**Films with (10-10) faces compared by electron affinity and ionisation energy**

The table lists the electron affinity and ionisation energy of 8 films with (10-10) faces, calculated with TPSS in VASP. All structures used here had previously been relaxed with PBE.

| crystal | crystal structure | film | electron affinity (eV) | ionisation energy (eV) |
|---|---|---|---|---|
| HfSiO4(10-10) | P6_3mc | 5.1 Å | 2.892 | 7.64 |
| Na2MgPb(10-10) | P6_3/mmc | 4.5 Å | 2.455 | 2.58 |
| AlN(10-10) | wurtzite | 13.5 Å | 2.818 | 5.61 |
| InAs(10-10) | wurtzite | 15.1 Å | 4.428 | 4.87 |
| MgO(10-10) | wurtzite | 8.6 Å | 2.438 | 5.40 |
| CdS(10-10) | P6_3mc | 10.9 Å | 4.442 | 5.76 |
| LiI(10-10) | wurtzite | 7.9 Å | 1.886 | 6.68 |
| CsCdBr3(10-10) | P6_3/mmc | 20.5 Å | 2.642 | 5.92 |

A clear trend of the ionisation energy with the electron affinity is not found for these crystals. Na2MgPb(10-10) and MgO(10-10) have nearly the same electron affinity (2.455 eV and 2.438 eV) but clearly different ionisation energies (2.58 eV and 5.40 eV).